Here you will find 8 point defects in crystals that contain antimony together with their change in volume per atom and distance to the site's neighbours. Every value comes from a PBE calculation run in VASP.

```json
[
  {"crystal": "GaInSb2", "crystal structure": "R3m", "defect": "12.5% Pb", "change in volume (%)": 2.5, "mean distance to neighbours (Å)": 2.9768},
  {"crystal": "La2Sb2TeS", "crystal structure": "P4/nmm", "defect": "Br-doped, cell of 24 atoms", "change in volume (%)": 1.4, "mean distance to neighbours (Å)": 3.1224},
  {"crystal": "Al4GaSb5", "crystal structure": "R3m", "defect": "Hg-doped, cell of 40 atoms", "change in volume (%)": 0.7, "mean distance to neighbours (Å)": 2.8065},
  {"crystal": "Zr2Co2BiSb", "crystal structure": "R3m", "defect": "Pb-doped, cell of 24 atoms", "change in volume (%)": 0.1, "mean distance to neighbours (Å)": 2.7101},
  {"crystal": "In5Sb3As2", "crystal structure": "R3m", "defect": "Se-doped, cell of 30 atoms", "change in volume (%)": -0.3, "mean distance to neighbours (Å)": 2.8050},
  {"crystal": "Mo3Sb7", "crystal structure": "Im-3m", "defect": "3.57% As", "change in volume (%)": -0.7, "mean distance to neighbours (Å)": 2.7680},
  {"crystal": "Sb", "crystal structure": "C2/m", "defect": "12.5% Sn, −1% biaxial strain in the (10-10) plane", "change in volume (%)": -1.2, "mean distance to neighbours (Å)": 2.9966},
  {"crystal": "InSb", "crystal structure": "Cmc2_1", "defect": "25% Ti, +3.6% biaxial strain in the (11-20) plane", "change in volume (%)": -2.5, "mean distance to neighbours (Å)": 2.8091}
]
```

If you sort by change in volume per atom, GaInSb2 with 12.5% Pb comes out on top with 2.5 %, while InSb with 25% Ti sits at the bottom with −2.5 %. The distance to the site's neighbours does not follow the change in volume per atom in any obvious pattern within this set.